**Density of states near the Fermi level and surface energy of films with (100) faces**

Below are density of states near the Fermi level and surface energy of 10 films with (100) faces. None of the values is measured. They were computed in CP2K with PBE.

```
crystal,crystal structure,film,DOS within 0.2 eV of the Fermi level (states/eV per atom),surface energy (J/m²)
VW(100),Cmmm,9.3 Å,1.742,3.56
TaV(100),Cmmm,4.8 Å,0.975,2.40
TiNbSi2(100),Immm,5.4 Å,0.928,1.95
BaNiCuAs2(100),I-4m2,6.3 Å,0.833,0.74
LaNiSi(100),I4_1md,6.3 Å,0.807,1.32
Nb2CN(100),Imm2,7.5 Å,0.714,2.73
CoNiSiGe(100),P2_1,4.5 Å,0.688,0.95
ZrTiSi2(100),Pmn2_1,7.5 Å,0.591,1.84
NiPdGe2(100),Pmn2_1,7.1 Å,0.453,1.20
TaNbC2(100),C2/m,6.3 Å,0.397,3.21
```

At the top of the density of states near the Fermi level range is VW(100), with 1.742 states/eV per atom. At the bottom is TaNbC2(100), with 0.397 states/eV per atom. The surface energy and the density of states near the Fermi level show no clear relation in this table.